For 11 films that contain tin, I calculated the minimum direct gap, electron affinity and ionisation energy with PBE in GPAW 26.7.0, and the results are in the table below. Relaxation of the structures was done earlier, with r2SCAN.

| crystal | crystal structure | film | minimum direct gap (eV) | electron affinity (eV) | ionisation energy (eV) |
|---|---|---|---|---|---|
| SnSiO4(010) | Cmmm | 6.4 Å | 1.727 | 5.592 | 7.318 |
| Rb2SnBr6(111) | Fm-3m | 18.4 Å | 1.452 | 4.843 | 6.295 |
| Cs2SnBr6(111) | Fm-3m | 18.7 Å | 1.581 | 4.639 | 6.220 |
| Zn2SnO4(010) | Pbam | 9.7 Å | 1.467 | 4.696 | 6.163 |
| Sn3N4(0001) | P6_3/m | 3.4 Å | 1.507 | 4.463 | 5.865 |
| HfSnO4(100) | C2/m | 15.8 Å | 2.010 | 4.066 | 5.835 |
| Si3Sn(110) | C2/m | 3.9 Å, H-capped | 3.541 | 2.579 | 5.674 |
| SnPb2Te2Se(100) | Imm2 | 8.9 Å | 0.544 | 3.834 | 4.376 |
| SnPbTeSe(100) | P4/nmm | 6.6 Å | 0.623 | 3.967 | 4.301 |
| SnSe(001) | rock salt | 12.0 Å | 0.703 | 3.442 | 4.146 |
| KSn2AsBr2(11-20) | P-6m2 | 8.3 Å | 0.681 | 3.503 | 4.130 |

Broadly speaking, a crystal with a higher ionisation energy also has a larger electron affinity, but the pattern is not strict. Against this, Si3Sn(110) has a higher ionisation energy than SnPbTeSe(100) (5.674 eV against 4.301 eV), while its electron affinity is smaller: 2.579 eV against 3.967 eV.